# Computed volume per atom and band gap of crystals of space group Cmm2 that contain oxygen

For 14 crystals of space group Cmm2 that contain oxygen, the table gives the volume per atom and band gap as calculated with r2SCAN. The calculations were run in VASP.

```
crystal	volume per atom (Å³)	band gap (eV)
WMoO6	14.08	1.45
V2MoO8	13.00	1.11
Zr2NbVO8	11.97	0.00
Hf2NbFeO8	11.78	1.54
TaNb2VO8	11.57	0.00
Hf2VIrO8	11.34	0.22
IrW2MoO8	11.15	0.00
TiIrW2O8	11.03	0.00
TiIr2WO8	10.98	0.79
Ir2RuWO8	10.94	0.00
TaVIr2O8	10.82	0.40
NbVIr2O8	10.80	0.42
Hf2TiSiO8	10.69	2.55
TaVRu2O8	10.57	0.00
```

I don't see a clear connection between the band gap and the volume per atom in these results. Taking the 3 crystals that contain hafnium on their own, their band gap averages 1.44 eV, against 0.38 eV for the rest.